## Computed mean nearest-neighbour distance, bulk modulus and density for crystals of two elements

This table covers 12 crystals of two elements. For each crystal it gives the mean nearest-neighbour distance, bulk modulus and density. The values come from calculations with r2SCAN+rVV10 in the unnamed code.

| crystal | structure | mean nearest-neighbour distance (Å) | bulk modulus (GPa) | density (g/cm³) |
|---|---|---|---|---|
| Mg3Sc | Cu3Au type | 3.181 | 46.0 | 2.15 |
| HfCl4 | P2/c | 2.375 | 13.7 | 3.96 |
| MnAl | P4/mmm | 2.633 | 118.9 | 5.12 |
| BAs | zinc blende | 2.068 | 143.4 | 5.23 |
| ZnO | P4_2/mnm | 1.932 | 140.2 | 5.53 |
| ZnO | zinc blende | 1.965 | 154.2 | 5.78 |
| In2O3 | R-3 | 2.114 | 144.1 | 6.92 |
| Cd4N | Pm-3m | 2.484 | 76.6 | 7.97 |
| HgSe | zinc blende | 2.661 | 53.5 | 8.00 |
| FeCo3 | Cu3Au type | 2.492 | 207.9 | 8.82 |
| AuPd3 | Cu3Au type | 2.787 | 189.0 | 13.99 |
| AuPd | P4/mmm | 2.813 | 183.1 | 15.84 |

Crystals with a higher bulk modulus mostly have a higher density as well. Compare BAs with HgSe. BAs has a bulk modulus of 143.4 GPa, HgSe one of 53.5 GPa. Still, BAs has a lower density, with 5.23 g/cm³ against 8.00 g/cm³.